For 8 crystals that contain barium, we calculated elastic constant C13, formation energy, bulk modulus and band gap with rev-vdW-DF2 in CP2K. The results are in the table.

```
crystal,structure,C13 (GPa),formation energy (eV/atom),bulk modulus (GPa),band gap (eV)
BaLiBi,P-6m2,10.27,-0.815,27,0.348
Ba2Bi2Se5,P-3m1,27.24,-1.113,38,0.452
K3BaSe2I,P4/mmm,3.01,-1.428,19,0.587
K3BaSe2Br,P4/mmm,3.50,-1.527,20,0.600
BaLiSb,P-6m2,11.72,-0.942,30,0.608
K3BaSe2Cl,P4/mmm,3.99,-1.580,20,0.646
BaAl2Te4,I422,15.73,-0.959,26,1.670
Ba3Te2Se,P-6m2,20.60,-1.858,33,1.734
```

Crystals with a higher elastic constant C13 mostly have a higher bulk modulus as well. The trend fails for BaAl2Te4 and BaLiBi. BaAl2Te4 has the higher elastic constant C13 of the two, 15.73 GPa against 10.27 GPa. Still, its bulk modulus is lower, at 26 GPa against 27 GPa. The mean bulk modulus is 20 GPa for the 3 crystals that contain potassium and 31 GPa for the rest.